For 10 crystals of space group Cm, the mean nearest-neighbour distance, density, formation energy and lattice parameter c were calculated with SCAN+rVV10, using VASP. The results are given in the table below.

```
crystal	mean nearest-neighbour distance (Å)	density (g/cm³)	formation energy (eV/atom)	c (Å)
Mg4TeS3	2.482	2.691	-1.47	7.1422
Li2MgSiSe3S	2.298	3.150	-1.18	6.8531
Mg2TeS	2.536	3.166	-1.28	7.3565
Mg4Te3S	2.618	3.517	-1.11	7.6231
MgCu2SiSe3S	2.270	4.497	-0.67	6.5951
MgZn2Al3Sb3Te3	2.643	4.629	-0.38	7.5712
TiTeS	2.536	4.774	-1.05	6.9330
AlGa2InO6	1.878	5.772	-2.27	4.9135
MgAu2SiSe3S	2.299	6.494	-0.47	6.7579
Bi2TeSe2	2.931	7.495	-0.24	7.2360
```

The largest mean nearest-neighbour distance in the table belongs to Bi2TeSe2, at 2.931 Å, and the smallest to AlGa2InO6, at 1.878 Å. The table shows a tendency for the mean nearest-neighbour distance to be larger in crystals whose lattice parameter c is larger. One exception concerns Mg4Te3S and Bi2TeSe2. The lattice parameter c is larger for Mg4Te3S (7.6231 Å) than for Bi2TeSe2 (7.2360 Å), while the mean nearest-neighbour distance of Mg4Te3S, at 2.618 Å, is smaller than that of Bi2TeSe2, at 2.931 Å. Calculations of this sort leave open whether all these crystals can be made. Some of them have so far existed only on paper.